We calculated the electron affinity, ionisation energy and band gap of 12 films that contain indium with HSE06, using VASP. The results are summarized in the table. These calculations start from structures that had already been relaxed with r2SCAN.

\begin{tabular}{lrrrrr}
\hline
crystal & crystal structure & film & electron affinity (eV) & ionisation energy (eV) & band gap (eV) \\
\hline
GaInTeS2(010) & Imm2 & 15.0 Å & 3.0 & 5.7 & 2.70 \\
Al4InSb4P(100) & I-4 & 19.2 Å & 4.2 & 5.3 & 1.09 \\
GaIn4Sb3As2(010) & Cm & 4.4 Å & 3.5 & 5.3 & 1.83 \\
InAs(110) & zinc blende & 10.8 Å & 4.0 & 5.2 & 1.26 \\
In3Sb2As(010) & Imm2 & 6.8 Å & 4.2 & 5.1 & 0.94 \\
In2SbAs(110) & I-42d & 6.7 Å & 4.3 & 5.1 & 0.81 \\
AlIn2Sb3(100) & I-4m2 & 9.1 Å & 3.7 & 5.0 & 1.36 \\
InSb(110) & zinc blende & 9.2 Å & 3.6 & 4.9 & 1.36 \\
Sc3AlInN5(010) & Imm2 & 4.5 Å & 2.2 & 4.5 & 2.32 \\
Sc4InN5(010) & Immm & 9.0 Å & 2.6 & 4.4 & 1.84 \\
YScInN3(010) & Imm2 & 7.0 Å & 2.1 & 4.3 & 2.25 \\
InBiTe2(11-20) & R-3m & 9.0 Å & 3.8 & 4.3 & 0.56 \\
\hline
\end{tabular}

On the whole, the band gap and the electron affinity move in opposite directions: a larger band gap mostly goes with a smaller electron affinity. The trend does not hold for Al4InSb4P(100) and InBiTe2(11-20). Although Al4InSb4P(100) has a larger band gap (1.09 eV versus 0.56 eV), its electron affinity is larger, at 4.2 eV compared with 3.8 eV. A further case is GaInTeS2(010) compared with YScInN3(010). Although GaInTeS2(010) has the larger band gap (2.70 eV versus 2.25 eV), its electron affinity is larger, at 3.0 eV versus 2.1 eV.